**Computed bulk modulus and Young's modulus, crystals that contain nitrogen**

The table lists bulk modulus and Young's modulus for 11 crystals that contain nitrogen, calculated with MACE-MPA-0 in MACE.

```
crystal	structure	bulk modulus (GPa)	Young's modulus (GPa)
AlGa2InAs2N2	Pc	75.40	87.00
Ca3AlN3	P4/mmm	73.70	103.09
Y2Sc2GaInN6	C2	134.60	176.47
Zr3Hf3C2N2	R3	201.06	251.38
Nb2CrCN2	P-3m1	245.44	300.07
Zr4Ti2NbN7	R-3m	262.31	325.22
Sc6InN7	C2/m	186.38	344.37
ZrHfTiN3	P-3m1	261.90	346.93
TaMo7N8	P3m1	370.87	430.00
HfTiCN	P4mm	267.99	430.50
Hf2Ti2C3N	R-3m	265.17	447.93
```

Where the bulk modulus is higher, the Young's modulus is higher in most cases. The comparison between Nb2CrCN2 and Sc6InN7 breaks the pattern. The bulk modulus is 245.44 GPa for Nb2CrCN2 and 186.38 GPa for Sc6InN7, but the Young's modulus of Nb2CrCN2, 300.07 GPa, is lower than the 344.37 GPa found for Sc6InN7.

A further exception: TaMo7N8 has the higher bulk modulus (370.87 GPa against 265.17 GPa), yet its Young's modulus is lower than that of Hf2Ti2C3N (430.00 GPa against 447.93 GPa). The mean Young's modulus is 387.64 GPa among the 4 crystals that contain titanium and 241.77 GPa among the rest. The Young's modulus spans 87.00 GPa (AlGa2InAs2N2) to 447.93 GPa (Hf2Ti2C3N).